# Calculated density, transverse speed of sound and elastic constant C13 of crystals that contain selenium

This table collects calculated density, transverse speed of sound and elastic constant C13 for 7 crystals that contain selenium. All values come from PBEsol calculations carried out in GPAW.

```
crystal     structure  density (g/cm³)  transverse speed of sound (km/s)  C13 (GPa)
Hg2TeSe           R3m            7.952                              1.31         32
HfSiSe         P4/nmm            8.980                              3.11         88
NaMg2AlSe4      I-42m            3.289                              1.86         37
MgHg2SeS2       I-4m2            6.154                              1.59         50
MgZnCdSe3        P3m1            4.775                              1.94         37
GaTlSe2        I4/mcm            7.108                              1.53         19
GaCu2BSe4         I-4            5.693                              2.58         68
```

No crystal in the table exceeds the transverse speed of sound of HfSiSe, which is 3.11 km/s, and none falls below that of Hg2TeSe, which is 1.31 km/s. As a rule, though not without exceptions, the crystals whose transverse speed of sound is higher also have the higher elastic constant C13. One exception is MgZnCdSe3: its transverse speed of sound of 1.94 km/s is higher than the 1.59 km/s of MgHg2SeS2, but its elastic constant C13, 37 GPa, is lower than that of MgHg2SeS2, 50 GPa.